# A table of crystals that contain copper with their densities of states near the Fermi level

Calculations with revPBE in GPAW 26.7.0 supply the densities of states near the Fermi level of 9 crystals that contain copper, and these values make up the table below. The geometries were not optimized anew: they had been relaxed beforehand with PBEsol. Unlike the other columns, the mean atomic mass is not calculated but obtained from the formula of each crystal.

| crystal | structure | mean atomic mass (u) | DOS within 0.2 eV of the Fermi level (states/eV per atom) |
|---|---|---|---|
| TaCu | R-3m | 122 | 0.76 |
| In2Cu | I4/mcm | 98 | 0.36 |
| Nb2CuRu | I4/mmm | 88 | 0.77 |
| CdCu2Ag | P4/mmm | 87 | 0.29 |
| Cs2ScCuBr6 | P4/mmm | 85 | 0.13 |
| Ni2Cu3AgSn2 | R3m | 82 | 0.40 |
| RbNaCuBr4 | I-4m2 | 70 | 0.46 |
| AlCo3Cu4 | P3m1 | 57 | 0.59 |
| GaCuSeO | R3m | 57 | 0.39 |

The density of states near the Fermi level is highest for Nb2CuRu, which reaches 0.77 states/eV per atom, and lowest for Cs2ScCuBr6, which has 0.13 states/eV per atom. No clear tendency links the mean atomic mass with the density of states near the Fermi level in this set of crystals. The mean atomic mass hardly distinguishes Nb2CuRu (88 u) from CdCu2Ag (87 u). The density of states near the Fermi level, however, does: 0.77 states/eV per atom for Nb2CuRu, 0.29 states/eV per atom for CdCu2Ag.